# Data on crystals of space group P-6: mean nearest-neighbour distance and density

This table collects calculated mean nearest-neighbour distance and density for 9 crystals of space group P-6, obtained with PBEsol as implemented in VASP. Mean atomic masses were obtained from the formulas, not from the calculations.

| crystal | mean atomic mass (u) | mean nearest-neighbour distance (Å) | density (g/cm³) |
|---|---|---|---|
| BaSrH3NO6 | 28 | 1.36 | 3.9 |
| Ta2NbV3N6 | 58 | 1.97 | 9.3 |
| TiMoN2 | 43 | 2.00 | 6.9 |
| Na3Ga2Tl3N6 | 65 | 2.05 | 6.9 |
| Ta2AlN3 | 72 | 2.06 | 11.1 |
| Ta3V2WC6 | 75 | 2.08 | 11.5 |
| Ba3Sr3Mn2N6 | 62 | 2.14 | 5.0 |
| Lu2Ni12P7 | 61 | 2.26 | 8.5 |
| SrHfZn6Ge3 | 80 | 2.61 | 7.6 |

In general, a larger mean nearest-neighbour distance goes with a higher mean atomic mass in this table, though not in every case. One case against the tendency: Lu2Ni12P7, with a larger mean nearest-neighbour distance than Ta2AlN3 (2.26 Å against 2.06 Å), has a mean atomic mass of 61 u, which is lower than the 72 u of Ta2AlN3. Among these crystals, the largest mean nearest-neighbour distance belongs to SrHfZn6Ge3, at 2.61 Å, and the smallest to BaSrH3NO6, at 1.36 Å.